Crystals that contain nitrogen: volume per atom and density

Calculations with PBE in VASP gave the volume per atom and density shown here. The set covers 12 crystals that contain nitrogen. The mean atomic mass is not a calculated result. It follows from the formula.

| crystal | structure | mean atomic mass (u) | volume per atom (Å³) | density (g/cm³) |
|---|---|---|---|---|
| Al3N4 | R-3m | 19.6 | 9.28 | 3.5 |
| AlN | Imm2 | 20.5 | 11.22 | 3.0 |
| VN2 | P1 | 26.3 | 7.69 | 5.7 |
| Mg5SnN2 | P1 | 33.5 | 17.69 | 3.1 |
| CrRuB2N | P4/mmm | 37.7 | 10.83 | 5.8 |
| LuAl3N4 | P-43m | 39.0 | 16.45 | 3.9 |
| B2BiN | P-4m2 | 61.2 | 12.86 | 7.9 |
| Hf2AlN3 | P3m1 | 71.0 | 13.50 | 8.7 |
| Ta3Si3N | R3m | 91.6 | 14.20 | 10.7 |
| In2BiN2 | I4/mmm | 93.3 | 23.49 | 6.6 |
| TaN | Pmmn | 97.5 | 10.81 | 15.0 |
| AuW2N3 | R-3m | 101.1 | 17.47 | 9.6 |

In most cases, where the density is higher, the mean atomic mass is higher. Not all pairs follow the trend. Hf2AlN3 has a higher density than In2BiN2 (8.7 g/cm³ vs. 6.6 g/cm³). Its mean atomic mass is lower, though: 71.0 u vs. 93.3 u. In2BiN2 has a higher mean atomic mass than Hf2AlN3. Its volume per atom is larger, 23.49 Å³ against 13.50 Å³. Since density is mass over volume per atom, In2BiN2 ends up less dense. The 4 crystals that contain aluminium have a mean density of 4.8 g/cm³. The rest average 8.1 g/cm³. The density spans from 3.0 g/cm³ for AlN to 15.0 g/cm³ for TaN.